Overview of shear modulus, Poisson's ratio and transverse speed of sound in crystals that contain nitrogen

The following 9 crystals that contain nitrogen were calculated with MS2 in VASP 6.6.1. The table gives their shear modulus, Poisson's ratio and transverse speed of sound.

| crystal | shear modulus (GPa) | Poisson's ratio | transverse speed of sound (km/s) |
|---|---|---|---|
| TaN (rock salt) | 116 | 0.354 | 2.8 |
| InN (rock salt) | 98 | 0.255 | 3.4 |
| HfN (rock salt) | 166 | 0.263 | 3.4 |
| ScIn3N4 (Pm-3m) | 108 | 0.254 | 3.8 |
| GaN (wurtzite) | 114 | 0.249 | 4.3 |
| ScInN2 (P4/mmm) | 124 | 0.237 | 4.4 |
| GaN (rock salt) | 157 | 0.237 | 4.6 |
| Sc3InN4 (Pm-3m) | 147 | 0.214 | 5.2 |
| ScN (rock salt) | 173 | 0.189 | 6.3 |

There is an inverse tendency: where the Poisson's ratio is higher, the transverse speed of sound is usually lower. The 4 crystals that contain scandium have a mean transverse speed of sound of 4.9 km/s, against 3.7 km/s for the others.